## Crystals of space group Pm that contain tellurium: lattice parameter b, bulk modulus and mean nearest-neighbour distance

For 7 crystals of space group Pm that contain tellurium, the lattice parameter b, bulk modulus and mean nearest-neighbour distance were calculated with PBE using the unnamed code, and the results are given below. The mean atomic mass was not calculated with the method above. It follows from the chemical formula.

| crystal | b (Å) | bulk modulus (GPa) | mean nearest-neighbour distance (Å) | mean atomic mass (u) |
|---|---|---|---|---|
| CdHg5Te6 | 4.7111 | 34.3 | 2.874 | 156.75 |
| Sb4Te4SeS | 4.2310 | 13.3 | 2.828 | 110.85 |
| Mg2Hg2TeSe2S | 4.3835 | 41.6 | 2.606 | 95.92 |
| Ge3SnTe2Se2 | 4.1763 | 32.9 | 2.762 | 93.72 |
| Mg2ZnCdTe4 | 4.5523 | 35.9 | 2.756 | 92.10 |
| Ge3SnTe2SeS | 4.1170 | 25.3 | 2.690 | 87.85 |
| Ge3SnTe2S2 | 4.0785 | 21.5 | 2.653 | 81.99 |

The largest lattice parameter b belongs to CdHg5Te6, at 4.7111 Å, while Ge3SnTe2S2 has the smallest, at 4.0785 Å. As a tendency, the lattice parameter b increases with the mean atomic mass, so crystals with a higher mean atomic mass mostly show a larger lattice parameter b. Compared with Mg2ZnCdTe4, Sb4Te4SeS has a higher mean atomic mass (110.85 u against 92.10 u) but a smaller lattice parameter b (4.2310 Å against 4.5523 Å), which runs against the trend. On average, the lattice parameter b is 4.1239 Å for the 3 crystals that contain germanium and 4.4695 Å for the rest.